Maximum zone-centre phonon frequency without LO shift, bulk modulus and transverse speed of sound in a set of crystals of space group Imm2

To get a feel for how such data can be read, we start from a table of 13 crystals of space group Imm2. Their maximum zone-centre phonon frequency without LO shift, bulk modulus and transverse speed of sound were calculated with MACE-MPA-0 in MACE.

| crystal | max. phonon at Γ, no LO shift (cm⁻¹) | bulk modulus (GPa) | transverse speed of sound (km/s) |
|---|---|---|---|
| Co2NiCu | 272.28 | 180 | 2.953 |
| Si2GeSnO8 | 872.47 | 230 | 4.867 |
| CoNiPtSi6 | 361.88 | 154 | 2.448 |
| YScInN3 | 508.26 | 172 | 4.147 |
| TaNbCS | 386.30 | 190 | 3.051 |
| GaIn2Sb2P | 293.40 | 49 | 2.026 |
| HfTaNb2Si8 | 406.08 | 173 | 3.592 |
| VMoP2 | 337.74 | 197 | 4.603 |
| Ti3Al8Mo | 351.71 | 131 | 4.096 |
| TiTaWC3 | 638.33 | 338 | 4.060 |
| Zr2VCN2 | 549.84 | 224 | 4.343 |
| NiCuRu | 218.85 | 205 | 2.765 |
| Hf3Ti2Nb2C7 | 664.58 | 273 | 4.557 |

The transverse speed of sound and the maximum zone-centre phonon frequency without LO shift generally go up together here: where the transverse speed of sound is higher, the maximum zone-centre phonon frequency without LO shift is usually higher too. Not every pair follows the trend, however. VMoP2 has a higher transverse speed of sound than TiTaWC3, with 4.603 km/s compared with 4.060 km/s, but its maximum zone-centre phonon frequency without LO shift of 337.74 cm⁻¹ is lower than the 638.33 cm⁻¹ of TiTaWC3. If we separate the crystals that contain nickel from the others, we find a mean transverse speed of sound of 2.722 km/s for these 3 and 3.934 km/s for the remaining ones. If we sort the table by transverse speed of sound, Si2GeSnO8 comes out on top with 4.867 km/s, and GaIn2Sb2P sits at the bottom with 2.026 km/s. Ti3Al8Mo and TiTaWC3 are close in transverse speed of sound, at 4.096 km/s and 4.060 km/s, but they differ clearly in maximum zone-centre phonon frequency without LO shift, which is 351.71 cm⁻¹ for Ti3Al8Mo and 638.33 cm⁻¹ for TiTaWC3. These results do not tell us whether all of the crystals can really be made. Some of them have so far appeared only in calculations.